## Crystals that contain tantalum: calculated density of states near the Fermi level, mean nearest-neighbour distance and formation energy

We computed the density of states near the Fermi level, mean nearest-neighbour distance and formation energy of 8 crystals that contain tantalum with OFR2 in VASP. The values are listed below. Unlike the other columns, the mean atomic mass does not come from the calculations but simply from the formula.

```
crystal,DOS within 0.2 eV of the Fermi level (states/eV per atom),mean atomic mass (u),mean nearest-neighbour distance (Å),formation energy (eV/atom)
ScTa5 (P-62m),1.19,158,2.9227,0.30
Ta2Ag3 (I4/mmm),0.74,137,2.8240,0.30
Ti2Ta (Cmcm),1.26,92,2.7693,0.09
Ta7Ir (Pm-3),0.84,182,2.6502,-0.23
TaC (WC type),0.84,96,2.2667,-0.30
Hf2TaN (Cmmm),0.42,138,2.1881,-0.88
Ti3TaAl2N2 (P3m1),0.43,51,2.2663,-1.19
ZrTaNb2N4 (P3m1),0.22,64,2.2033,-1.49
```

Looking down the table, one sees that the mean nearest-neighbour distance mostly follows the density of states near the Fermi level: crystals with a higher density of states near the Fermi level usually have a larger mean nearest-neighbour distance. Ta7Ir is an exception to this trend: its density of states near the Fermi level is higher than that of Ta2Ag3 (0.84 states/eV per atom against 0.74 states/eV per atom), yet its mean nearest-neighbour distance is smaller (2.6502 Å against 2.8240 Å). Among the crystals in the table, Ti2Ta has the highest density of states near the Fermi level (1.26 states/eV per atom) and ZrTaNb2N4 has the lowest density of states near the Fermi level (0.22 states/eV per atom).